# Table of mean nearest-neighbour distance, maximum zone-centre phonon frequency without LO shift and density for crystals that contain iron

This table collects calculated mean nearest-neighbour distance, maximum zone-centre phonon frequency without LO shift and density for 6 crystals that contain iron. The method throughout is PW91, and the program is SIESTA. The mean atomic mass is not a result of the calculations. It follows directly from the chemical formula.

\begin{tabular}{lrrrr}
\hline
crystal & mean nearest-neighbour distance (Å) & mean atomic mass (u) & max. phonon at Γ, no LO shift (cm⁻¹) & density (g/cm³) \\
\hline
FePd3 (Cu3Au type) & 2.752 & 93.8 & 222 & 10.57 \\
FePd (CsCl type) & 2.643 & 81.1 & 139 & 9.47 \\
FeCoNiPt (Pmmm) & 2.587 & 92.1 & 234 & 12.22 \\
FeCo3 (Cu3Au type) & 2.507 & 58.2 & 304 & 8.67 \\
HfCrFe2 (P4/mmm) & 2.501 & 85.5 & 294 & 10.77 \\
MnFe3 (Pmm2) & 2.414 & 55.6 & 283 & 8.98 \\
\hline
\end{tabular}

As a rule, crystals with a higher maximum zone-centre phonon frequency without LO shift have a smaller mean nearest-neighbour distance, though the tendency is not strict. FeCo3 and MnFe3 show an exception. The maximum zone-centre phonon frequency without LO shift is higher for FeCo3 (304 cm⁻¹, against 283 cm⁻¹ for MnFe3), yet the mean nearest-neighbour distance of FeCo3 is larger: 2.507 Å against 2.414 Å. The maximum zone-centre phonon frequency without LO shift ranges from 139 cm⁻¹ for FePd to 304 cm⁻¹ for FeCo3.